## Density of states near the Fermi level and formation energy for crystals that contain nitrogen

For 20 crystals that contain nitrogen I ran PBEsol calculations in VASP 6.6.1. The table shows the resulting density of states near the Fermi level and formation energy. I didn't compute the mean atomic mass. It is simply worked out from the formula.

```
crystal    structure  DOS within 0.2 eV of the Fermi level (states/eV per atom)  mean atomic mass (u)  formation energy (eV/atom)
Mn6NiPtN2     P4/mmm                                                       1.23                  61.1                     -0.2586
Ru2N            R-3m                                                       1.01                  72.0                      0.4292
Ru3CN2          Amm2                                                       0.70                  57.2                      0.5971
CrMoN2         P-6m2                                                       0.64                  44.0                     -0.4524
ZrRu3N4         C2/m                                                       0.59                  56.3                     -0.1278
Nb3CN            R3m                                                       0.54                  60.9                     -0.8378
CrWCN           P3m1                                                       0.52                  65.5                     -0.3868
Ti3Mo2N5        R-3m                                                       0.49                  40.6                     -1.3200
Nb4CN3          Pmmm                                                       0.47                  53.2                     -1.0820
TiTaNb2N4     P4/mmm                                                       0.45                  58.8                     -1.3660
Ta2V2CN3        C2/m                                                       0.44                  64.7                     -1.0737
ZrHf3N2         Amm2                                                       0.44                 109.1                     -1.4057
Nb4Si2CN       P-3m1                                                       0.40                  56.7                     -0.7636
ZrNb4C2N3        R3m                                                       0.40                  52.9                     -1.1099
Ti4WC2N3         R3m                                                       0.40                  44.1                     -1.2821
HfNb3N4         Imm2                                                       0.33                  64.2                     -1.4966
ZrTaN2          C2/m                                                       0.32                  75.0                     -1.5905
ZrTaCN          R-3m                                                       0.28                  74.5                     -1.2173
Ta2MoCN2        Amm2                                                       0.18                  83.0                     -0.8787
Ta2Nb2VN5      P-6m2                                                       0.11                  66.9                     -1.3405
```

- I see a tendency for a higher formation energy to come with a higher density of states near the Fermi level, with a few entries that don't follow it.
- One case that doesn't fit is Ta2MoCN2 compared with TiTaNb2N4. The formation energy of Ta2MoCN2 is -0.8787 eV/atom and that of TiTaNb2N4 is -1.3660 eV/atom, but the density of states near the Fermi level of Ta2MoCN2 (0.18 states/eV per atom) is lower than the 0.45 states/eV per atom of TiTaNb2N4.
- Nb4Si2CN and Ti3Mo2N5 break the trend as well. Nb4Si2CN has the higher formation energy of the two (-0.7636 eV/atom vs. -1.3200 eV/atom), but its density of states near the Fermi level of 0.40 states/eV per atom is lower than the 0.49 states/eV per atom I get for Ti3Mo2N5.
- Averaged over the 3 crystals that contain ruthenium, the formation energy is 0.2995 eV/atom. For the rest it is -1.0507 eV/atom.